### Crystals of two elements: volume per atom and Fermi velocity

This table lists the volume per atom and Fermi velocity of 10 crystals of two elements, as calculated with AM05 in VASP.

```
crystal,volume per atom (Å³),mean Fermi velocity (×10⁵ m/s)
TiAu (CsCl type),16.593,2.71
CoGe (CsCl type),11.919,2.93
PdRh (P4/mmm),13.900,3.57
TiAl (P4/mmm),15.772,3.71
In2Co (P4/mmm),18.822,4.77
YAu (CsCl type),22.408,5.99
In2Rh (P4/mmm),20.754,7.19
TaMo (P4/nmm),16.327,7.36
GaP (rock salt),16.376,8.34
SiC (WC type),8.874,10.78
```

Of all entries, SiC has the highest Fermi velocity, at 10.78 ×10⁵ m/s, and TiAu the lowest, at 2.71 ×10⁵ m/s. There is no clear link between volume per atom and Fermi velocity among these crystals. TiAu and GaP have nearly the same volume per atom (16.593 Å³ and 16.376 Å³) but clearly different Fermi velocity, 2.71 ×10⁵ m/s against 8.34 ×10⁵ m/s.